The table below lists the Fermi velocity and density of states near the Fermi level of 8 crystals that contain nickel, which we calculate with LDA in SIESTA. The calculations start from crystal structures relaxed with PBEsol. The column for mean atomic mass comes from the formula alone and not from the calculations.

| crystal | structure | mean Fermi velocity (×10⁵ m/s) | mean atomic mass (u) | DOS within 0.2 eV of the Fermi level (states/eV per atom) |
|---|---|---|---|---|
| FeNi | I4_1/amd | 2.503 | 57 | 1.054 |
| NiTeSe | P3m1 | 5.544 | 88 | 0.474 |
| NiSi2 | fluorite | 6.892 | 38 | 0.290 |
| NiPdSn2 | P-3m1 | 7.380 | 101 | 0.495 |
| TaGaNi2 | Heusler | 3.660 | 92 | 0.550 |
| MnFeNi | P3m1 | 2.831 | 56 | 1.268 |
| AlCoNiCu | I-4m2 | 1.782 | 52 | 1.228 |
| NiPt | R-3m | 3.194 | 127 | 1.591 |

Where the density of states near the Fermi level is higher, the Fermi velocity is mostly lower. Compared with FeNi, NiPt has a higher density of states near the Fermi level, 1.591 states/eV per atom against 1.054 states/eV per atom, but a Fermi velocity that is higher, 3.194 ×10⁵ m/s against 2.503 ×10⁵ m/s. NiPdSn2 has the highest Fermi velocity in the table, 7.380 ×10⁵ m/s, and AlCoNiCu has the lowest, 1.782 ×10⁵ m/s.